Computed ionisation energy and minimum direct gap of films that contain arsenic

The ionisation energy and minimum direct gap of 7 films that contain arsenic were determined by HSE06 calculations in VASP and are presented below. All calculations were performed on structures previously relaxed at the PBEsol level.

| crystal | crystal structure | film | ionisation energy (eV) | minimum direct gap (eV) |
|---|---|---|---|---|
| B2SbAs(11-20) | R3m | 3.5 Å | 5.665 | 2.2 |
| In2SbAs(11-20) | R3m | 4.4 Å | 5.313 | 2.1 |
| InAs(11-20) | wurtzite | 12.9 Å | 5.344 | 1.4 |
| AlIn4Sb3As2(010) | Cm | 4.5 Å | 5.382 | 2.1 |
| LiBeAs(100) | P4/nmm | 11.2 Å | 4.524 | 2.3 |
| Ga4InAs5(100) | I-4 | 4.6 Å | 5.026 | 1.0 |
| In3Sb2As(010) | Imm2 | 6.8 Å | 5.114 | 1.3 |

Of all entries, LiBeAs(100) shows the largest minimum direct gap, 2.3 eV, whereas the minimum direct gap of Ga4InAs5(100), 1.0 eV, is the smallest. No consistent trend connects the minimum direct gap with the ionisation energy in the present data.